Table of volume per atom, maximum zone-centre phonon frequency without LO shift and minimum optical phonon frequency, crystals that contain phosphorus

Below are the volume per atom, maximum zone-centre phonon frequency without LO shift and minimum optical phonon frequency of 15 crystals that contain phosphorus, each obtained from a SevenNet-l3i5 calculation in SevenNet.

```
crystal,structure,volume per atom (Å³),"max. phonon at Γ, no LO shift (cm⁻¹)",min. optical phonon at Γ (cm⁻¹)
Mg2CdAsP,P3m1,21.25,286.8,85.1
SrZrNi4P4,C2/m,14.31,412.1,79.7
NbPO4,Cmmm,9.96,757.6,77.6
EuPd2AsP,P4mm,18.71,291.1,76.8
GaInSbP,Pmm2,27.98,319.0,73.0
Al6Sb3As2P,P31m,26.31,363.7,70.2
Cu3Si2GeP6,C2,18.35,471.6,68.8
Nb4Ni3P8,P-4m2,13.81,432.0,55.3
Zn3Sn2PbP6,P-4m2,23.89,316.4,44.4
Al3Ga2Sb2P3,R3m,24.08,416.6,42.3
Hg3AsP,P-6m2,26.67,221.3,-30.7
TaNbPC,P-6m2,16.86,486.8,-100.2
Ba3CdP2O,P4/mmm,32.71,288.9,-113.0
Cu3P,ReO3 type,20.67,507.4,-127.3
Co2NiPdP2,P-62m,11.89,468.5,-146.8
```

Of all entries, Ba3CdP2O shows the largest volume per atom (32.71 Å³) and NbPO4 the smallest volume per atom (9.96 Å³). Where the volume per atom is larger, the maximum zone-centre phonon frequency without LO shift is usually lower. GaInSbP runs against this: its volume per atom is larger than that of Mg2CdAsP (27.98 Å³ against 21.25 Å³), yet its maximum zone-centre phonon frequency without LO shift is higher (319.0 cm⁻¹ against 286.8 cm⁻¹). Averaged over the 3 crystals that contain nickel, the volume per atom is 13.34 Å³. Averaged over the others, it is 22.29 Å³. Phonon frequencies in the table that are negative are imaginary frequencies. Where one appears, the structure is unstable as given.